For 8 sulfur-doped crystals that contain chlorine, the maximum atomic spin moment and change in volume per atom were obtained from PBEsol calculations carried out in GPAW, and the results are compiled below.

| crystal | crystal structure | defect | max. spin moment of an atom (μB) | change in volume (%) |
|---|---|---|---|---|
| Sr2H2BrCl | P4mm | S-doped, cell of 24 atoms | 0.28 | 0.074 |
| Li2BrCl | Imma | S-doped, cell of 32 atoms | 0.38 | -0.852 |
| SrClF | P4/nmm | S-doped, cell of 24 atoms | 0.42 | 0.677 |
| CsICl2 | R-3m | S-doped, cell of 32 atoms | 0.36 | -1.440 |
| Cs2BrCl | P4/mmm | S-doped, +1.2% biaxial strain in the (001) plane, cell of 32 atoms | 0.42 | 0.114 |
| Cs2LiInCl4 | P4mm | S-doped, cell of 32 atoms | 0.40 | -0.142 |
| CsCl | rock salt | S-doped, cell of 32 atoms | 0.43 | 0.205 |
| LiCl | Immm | S-doped, +1.5% biaxial strain in the (110) plane, cell of 54 atoms | 0.40 | -0.392 |

A broad positive correlation between change in volume per atom and maximum atomic spin moment is observed, with a larger change in volume per atom mostly going together with a larger maximum atomic spin moment. An exception is provided by S-doped Sr2H2BrCl and S-doped Li2BrCl: S-doped Sr2H2BrCl has the larger change in volume per atom (0.074 % against -0.852 %), yet its maximum atomic spin moment is smaller (0.28 μB against 0.38 μB). With 0.677 %, the change in volume per atom of S-doped SrClF is the largest in the set. The smallest change in volume per atom, -1.440 %, is calculated for S-doped CsICl2.